**Films that contain bromine and their calculated ionisation energy, minimum direct gap and electron affinity**

The table lists the ionisation energy, minimum direct gap and electron affinity of 20 films that contain bromine, as calculated with HSE06@PBE in GPAW. Before these calculations, the structures were relaxed with PBE.

| crystal | crystal structure | film | ionisation energy (eV) | minimum direct gap (eV) | electron affinity (eV) |
|---|---|---|---|---|---|
| KBrO3(11-20) | R3m | 9.1 Å | 7.62 | 5.8 | 1.8 |
| SrBr2(100) | Pnma | 17.3 Å | 7.61 | 5.5 | 2.1 |
| Ag2BrCl(11-20) | R-3m | 4.1 Å | 7.57 | 4.1 | 3.5 |
| Sr2IBrCl2(11-20) | R3m | 9.6 Å | 7.29 | 4.7 | 2.6 |
| Cs2PtBr6(110) | – | 8 Å, Br at the surface | 7.23 | 2.8 | 4.5 |
| K2PtBr6(111) | Fm-3m | 6.1 Å | 7.14 | 2.7 | 4.5 |
| Li3AgBrCl3(100) | I4mm | 10.3 Å | 7.02 | 4.9 | 2.8 |
| LaSeBr(010) | Pnma | 9.0 Å | 6.87 | 3.4 | 3.5 |
| Cs2PtBr4F2(110) | – | 8 Å, F at the surface | 6.83 | 2.9 | 3.9 |
| CsLiBr2(100) | P4/nmm | 15.7 Å | 6.77 | 5.4 | 1.5 |
| CsAuBr3(100) | I4/mmm | 15.9 Å | 6.75 | 1.7 | 5.0 |
| CsPbBr3(100) | I4/mcm | 8.3 Å | 6.64 | 3.4 | 3.3 |
| Ag2IBr(100) | P4/nmm | 4.3 Å | 6.49 | 3.1 | 3.4 |
| AgBr(001) | rock salt | 14.6 Å | 6.41 | 3.5 | 4.3 |
| Cs2SnI4Br2(101) | I4/mmm | 6.8 Å | 6.36 | 1.6 | 4.8 |
| Cs2BrCl(10-10) | R-3m | 5.9 Å | 6.24 | 5.0 | 1.2 |
| Li5I3Br2(110) | – | 11 Å, Br at the surface | 5.91 | 4.1 | 1.8 |
| PbSbBrO2(100) | I4mm | 5.9 Å | 5.90 | 2.2 | 3.9 |
| Mg2PBr(11-20) | R3m | 4.2 Å | 5.84 | 2.9 | 3.3 |
| CsTlBrCl(110) | P4mm | 10.3 Å | 5.82 | 4.0 | 1.9 |

Crystals with a larger electron affinity tend to have a smaller minimum direct gap. The tendency does not hold for every pair. For AgBr(001), the electron affinity is larger than for Mg2PBr(11-20) (4.3 eV and 3.3 eV), but the minimum direct gap is larger (3.5 eV and 2.9 eV). The 3 crystals that contain lithium have a mean minimum direct gap of 4.8 eV, while the others have a mean of 3.5 eV.